## Calculated substitution energy and change in volume per atom of phosphorus-doped crystals that contain tellurium

For 9 phosphorus-doped crystals that contain tellurium, this entry gives substitution energy and change in volume per atom as obtained from SevenNet-0 calculations in SevenNet.

| crystal | crystal structure | defect | substitution energy (eV) | change in volume (%) |
|---|---|---|---|---|
| Mo3Te4 | R-3 | P-doped, cell of 28 atoms | 0.24 | -1.1 |
| AgBiTe2 | R-3m | P-doped, cell of 28 atoms | 0.76 | -1.0 |
| Rb2Te | antifluorite | P-doped, cell of 24 atoms | 2.90 | -1.8 |
| In2SnTe | I-42d | P-doped, cell of 32 atoms | -0.20 | -1.2 |
| PdTe2 | CdI2 type | P-doped, cell of 27 atoms | 0.45 | -0.3 |
| Mg4Te3Se | P-4m2 | P-doped, cell of 32 atoms | 1.77 | 0.0 |
| Tl5Te3 | I4/mcm | P-doped, cell of 32 atoms | 1.54 | 1.8 |
| ZnHgTeSe | R3m | P-doped, cell of 28 atoms | 0.54 | -2.2 |
| Cd3TeSeS | P3m1 | P-doped, cell of 24 atoms | 1.03 | -2.0 |

The substitution energy ranges from -0.20 eV for P-doped In2SnTe to 2.90 eV for P-doped Rb2Te. No clear relation between change in volume per atom and substitution energy appears in this table.

All defects here are neutral. Their energies refer to atoms exchanged with the pure elements.